The table below lists 9 crystals of space group Cmmm with their formation energy and phonon-limited resistivity at 300 K, all calculated with PBEsol in the unnamed plane-wave code.

```
crystal,formation energy (eV/atom),resistivity from phonons at 300 K (μΩ cm)
Ti4C3,-0.8700,21
ZrTi3N4,-1.8802,17
Zr4C3O,-1.4570,16
NbMoSi4,-0.5723,15
In3CoNi2,-0.1231,11
Al7Ag,-0.0061,6
TiTaMo4,-0.1764,6
TaWMo4,-0.0973,6
TaMo3,-0.0725,5
```

For the phonon-limited resistivity at 300 K, the two extremes are Ti4C3, at 21 μΩ cm, and TaMo3, at 5 μΩ cm. Crystals with a higher formation energy mostly have a lower phonon-limited resistivity at 300 K, although this is a tendency rather than a strict rule.

Compare Ti4C3 with ZrTi3N4. Although the formation energy of Ti4C3 (−0.8700 eV/atom) is higher than that of ZrTi3N4 (−1.8802 eV/atom), the phonon-limited resistivity at 300 K of Ti4C3 (21 μΩ cm) is higher than that of ZrTi3N4 (17 μΩ cm). Averaged over the 3 crystals that contain tantalum, the phonon-limited resistivity at 300 K is 6 μΩ cm, compared with 14 μΩ cm for the remaining crystals.